The table covers 8 crystals of space group Fm-3m that contain aluminium. For each one it lists the formation energy, lattice parameter a and band gap, as calculated in VASP with revTPSS.

\begin{tabular}{lrrr}
\hline
crystal & formation energy (eV/atom) & a (Å) & band gap (eV) \\
\hline
Ca3Al & -0.0286 & 7.91 & 0.000 \\
Cs2AlAgH6 & -0.0965 & 8.34 & 0.329 \\
Cs2AlInH6 & -0.1491 & 8.72 & 0.894 \\
Mg2NbAlO6 & -2.3505 & 7.63 & 1.596 \\
NbAlPb2O6 & -2.1570 & 7.86 & 2.414 \\
Sr2NbAlO6 & -2.9942 & 7.84 & 2.861 \\
Ca2NbAlO6 & -2.9361 & 7.73 & 2.871 \\
Cs2NaAlH6 & -0.3314 & 8.52 & 2.885 \\
\hline
\end{tabular}

If we sort the table by band gap, Cs2NaAlH6 comes out on top with 2.885 eV and Ca3Al at the bottom with 0.000 eV. As a rule, the crystals with a larger band gap have a lower formation energy, though the rule is not strict. A counterexample is Cs2NaAlH6, which has a larger band gap than Mg2NbAlO6 (2.885 eV against 1.596 eV) and still a formation energy that is higher (-0.3314 eV/atom against -2.3505 eV/atom). The 4 crystals that contain niobium have a mean band gap of 2.436 eV. For the others the mean is 1.027 eV.